## Computed minimum direct gaps for crystals that contain potassium

We consider 8 crystals that contain potassium. Their minimum direct gaps were calculated at the LDA level with PySCF and are listed in the table. Prior to these calculations, the structures were relaxed with PBEsol. The mean atomic mass needs no calculation, since it follows from the chemical formula alone.

```
crystal            mean atomic mass (u)  minimum direct gap (eV)
K3Bi (Fm-3m)                       81.6                    0.243
K2TaNbO6 (Fm-3m)                   44.8                    1.791
K4TaInCl12 (R-3m)                  48.8                    1.877
K2TaNbO6 (Amm2)                    44.8                    1.926
K2SnCl6 (P4/mnc)                   45.5                    2.403
KLiSe (P4/nmm)                     41.7                    2.427
KZr2BiO6 (P4/mmm)                  52.7                    2.472
KBr (rock salt)                    59.5                    4.258
```

The data give no clear sign that the mean atomic mass depends on the minimum direct gap. Of all entries, KBr shows the largest minimum direct gap and K3Bi the smallest, at 4.258 eV and 0.243 eV respectively.